Band gap, bulk modulus, minimum optical phonon frequency and shear modulus for crystals of space group Imm2 that contain phosphorus

The table below gives calculated band gap, bulk modulus, minimum optical phonon frequency and shear modulus for 6 crystals of space group Imm2 that contain phosphorus, obtained with PBEsol as implemented in the unnamed plane-wave code.

```
crystal   band gap (eV)  bulk modulus (GPa)  min. optical phonon at Γ (cm⁻¹)  shear modulus (GPa)
Ga5AsP4           1.317               81.59                            72.08                   51
Al5AsP4           1.298               83.83                            87.07                   44
Ga3As2P           0.833               74.18                            75.84                   46
In5AsP4           0.330               64.41                            48.32                   31
In5Sb2P3          0.000               54.67                            32.74                   26
AuSi2P3           0.000              103.44                            46.72                   46
```

There is a broad tendency for a larger band gap to go with a higher minimum optical phonon frequency. The trend does not hold for Ga5AsP4 and Al5AsP4. Although Ga5AsP4 has the larger band gap of the two (1.317 eV versus 1.298 eV), its minimum optical phonon frequency of 72.08 cm⁻¹ is lower than that of Al5AsP4 (87.07 cm⁻¹). Along Al5AsP4 1.298 eV, Ga5AsP4 1.317 eV, In5AsP4 0.330 eV, where one element is swapped for its heavier group neighbour at each step, the band gap does not follow a single direction.